**Computed net spin moment per atom and density of states near the Fermi level for films with (101) faces**

The table lists the net spin moment per atom and density of states near the Fermi level of 7 films with (101) faces, calculated with r2SCAN in VASP 6.6.1. Before the calculations, each crystal structure was relaxed with PBE.

```
crystal         crystal structure                    film  net moment per atom (μB)  DOS within 0.2 eV of the Fermi level (states/eV per atom)
CaFe2SbP(101)                   –  7 Å, Sb at the surface                      0.92                                                       0.61
SrCo2As2(101)              I4/mmm                   3.8 Å                      0.65                                                       0.62
CaCo2As2(101)              I4/mmm                   3.7 Å                      0.58                                                       0.63
KNi2S2(101)                I4/mmm                  11.0 Å                      0.39                                                       0.61
CaFe2AsP(101)                   –  7 Å, As at the surface                      0.88                                                       0.62
SrFe2BiAs(101)                  –  8 Å, Bi at the surface                      1.07                                                       0.53
SrFe2As2(101)              I4/mmm                   3.8 Å                      1.05                                                       0.32
```

CaCo2As2(101) has the highest density of states near the Fermi level in the table at 0.63 states/eV per atom, while SrFe2As2(101) has the lowest at 0.32 states/eV per atom. Crystals with a higher density of states near the Fermi level tend to have a smaller net spin moment per atom. Compared with KNi2S2(101), SrCo2As2(101) has a higher density of states near the Fermi level, 0.62 states/eV per atom against 0.61 states/eV per atom, and nevertheless a larger net spin moment per atom, 0.65 μB against 0.39 μB. The 3 crystals that contain strontium have a mean density of states near the Fermi level of 0.49 states/eV per atom, the others one of 0.62 states/eV per atom.